The table below lists electron affinity, surface energy and mean nearest-neighbour distance for 15 films with (11-20) faces, all calculated with PBE in VASP 6.6.1.

```
crystal	crystal structure	film	electron affinity (eV)	surface energy (J/m²)	mean nearest-neighbour distance (Å)
MgIn2N2(11-20)	R-3m	8.3 Å	4.15	1.1	2.1662
ZnSiN2(11-20)	R-3m	5.7 Å	4.28	1.2	1.8375
LiNiIO6(11-20)	P312	9.9 Å	7.28	1.2	1.8769
In2CO(11-20)	P3m1	7.4 Å	4.88	0.9	2.1579
Na3Ag2Cl5(11-20)	R-3m	8.1 Å	3.04	0.2	2.6572
TlBiSe2(11-20)	R-3m	10.8 Å	4.30	0.4	2.9605
Y2O3(11-20)	P-3m1	3.7 Å	1.83	1.1	2.1207
Ga2In3As4P(11-20)	R3m	8.4 Å	4.02	0.5	2.5222
AlGaSbAs(11-20)	P3m1	4.2 Å	3.73	0.4	2.4855
GaInAsN(11-20)	P3m1	7.6 Å	4.56	0.4	2.0972
Sn2SbCl(11-20)	R-3m	9.0 Å	4.03	0.3	2.8715
Al3GaSb4(11-20)	R3m	11.0 Å	4.17	0.5	2.6814
HfSiC2(11-20)	R3m	6.6 Å	3.00	1.5	1.9240
La2Se2S(11-20)	P-6m2	4.6 Å	3.46	0.4	2.8199
TiSiC2(11-20)	P3m1	6.4 Å	3.63	1.9	1.8842
```

LiNiIO6(11-20) comes out with the largest electron affinity, 7.28 eV. The smallest electron affinity belongs to Y2O3(11-20), at 1.83 eV. In this table, mean nearest-neighbour distance and electron affinity don't show any clear relation. In2CO(11-20) and Y2O3(11-20) sit side by side in mean nearest-neighbour distance, at 2.1579 Å and 2.1207 Å, but come apart in electron affinity, at 4.88 eV and 1.83 eV.